## Maximum lasting d-shell moment, maximum instantaneous d-shell moment, Sommerfeld coefficient and quasiparticle mass enhancement of crystals that contain barium

We calculated the maximum lasting d-shell moment, maximum instantaneous d-shell moment, Sommerfeld coefficient and quasiparticle mass enhancement of 13 crystals that contain barium with PBEsol+DMFT, running the calculations in w2dynamics. The table gathers the results. The structures used here were relaxed beforehand with r2SCAN, another method. The DMFT results are for the paramagnetic state at 600 K.

```
crystal           structure  max. lasting moment of a d shell (μB)  max. instantaneous moment of a d shell (μB)  Sommerfeld coefficient γ (mJ/(K²·mol of atoms))  mass enhancement
Ba3Ni                  Cmmm                                   0.02                                          0.8                                            2.118             1.007
BaRh2As2             I4/mmm                                   0.08                                          1.2                                            1.753             1.076
BaZn2Ni                 R3m                                   0.04                                          0.9                                            1.843             1.077
BaPdS2O                Cmcm                                   0.13                                          1.0                                            1.488             1.099
BaRu2As2             I4/mmm                                   0.00                                          1.5                                            0.927             1.121
BaNiIr2                 R3m                                   0.17                                          1.0                                            0.493             1.196
Ba2LiRuO6             Fm-3m                                   0.43                                          1.7                                            2.010             1.225
BaNi2As2             I4/mmm                                   0.07                                          1.0                                            1.985             1.254
Ba2TiTaO6             Fm-3m                                   0.38                                          1.3                                            1.170             1.608
BaSrCuO3               Pmmn                                   0.29                                          0.9                                            0.520             1.649
BaVO3      cubic perovskite                                   0.47                                          1.6                                            1.770             1.683
BaRu2O6               P-31m                                   0.74                                          1.8                                            1.185             1.837
BaSrCu6O8              Immm                                   0.46                                          0.9                                            3.094             3.237
```

The maximum instantaneous d-shell moment and the Sommerfeld coefficient do not follow each other in any clear way across these crystals. For Sommerfeld coefficient, the table runs from 0.493 mJ/(K²·mol of atoms) for BaNiIr2 up to 3.094 mJ/(K²·mol of atoms) for BaSrCu6O8.